Below are 7 point defects in crystals that contain oxygen with their maximum shift of a host atom, outward shift of the neighbours and defect formation energy, calculated with PBE using VASP.

```
crystal    crystal structure                                                                 defect  max. shift of a host atom (Å)  mean outward shift of neighbours (Å)  defect formation energy (eV)
MgBe3O4                   Cm                      Mg-on-Be antisite (site 3 of 3), cell of 32 atoms                           0.22                                  0.18                           0.6
AlCuO2              P6_3/mmc                                           Cu vacancy, cell of 31 atoms                           0.05                                  0.05                           1.1
Fe2SbAsO6                R3m                              O vacancy (2-fold site), cell of 29 atoms                           0.80                                  0.50                           3.1
Li6BrClO2             P4/mmm                             Li vacancy (2-fold site), cell of 29 atoms                           0.13                                  0.12                           3.7
AlIn3O6                   R3                                    In-on-Al antisite, cell of 40 atoms                           0.22                                  0.18                           3.8
MgZnO2                  R-3m                                           Mg vacancy, cell of 31 atoms                           0.17                                  0.14                           7.3
MgO                     R-3m  Mg vacancy, −2.4% biaxial strain in the (111) plane, cell of 31 atoms                           0.09                                  0.09                           8.1
```

The maximum shift of a host atom is largest for the O vacancy in Fe2SbAsO6 (0.80 Å) and smallest for the Cu vacancy in AlCuO2 (0.05 Å).

Each defect is neutral, and any atom that is added or removed comes from or goes to the pure element.